# Computed maximum atomic spin moment and maximum gap near the Fermi level, point defects in crystals that contain oxygen

For each of 6 point defects in crystals that contain oxygen, the maximum atomic spin moment and maximum gap near the Fermi level were calculated with PBEsol using Quantum ESPRESSO 7.5 and are given in the table below.

| crystal | crystal structure | defect | max. spin moment of an atom (μB) | max. gap near the Fermi level (eV) |
|---|---|---|---|---|
| Zr3HfO8 | Amm2 | Y-doped, cell of 24 atoms | 0.1 | 4.2 |
| Li2ZrWO6 | R3 | Ta-doped, cell of 40 atoms | 0.1 | 3.1 |
| SiO2 | C2 | Ag-doped, cell of 24 atoms | 0.2 | 3.4 |
| ZrHfO4 | Pc | Zr vacancy, cell of 23 atoms | 0.8 | 3.7 |
| Cr2O3 | R-3c | F interstitial, cell of 41 atoms | 2.2 | 0.7 |
| LiMnRhO4 | Imma | Mn-on-Rh antisite, cell of 28 atoms | 2.3 | 0.4 |

As a rule, the maximum gap near the Fermi level is smaller for the crystals whose maximum atomic spin moment is larger. One exception is the Zr vacancy in ZrHfO4 against Ta-doped Li2ZrWO6: the Zr vacancy in ZrHfO4 has the larger maximum atomic spin moment (0.8 μB against 0.1 μB), yet its maximum gap near the Fermi level is larger (3.7 eV against 3.1 eV).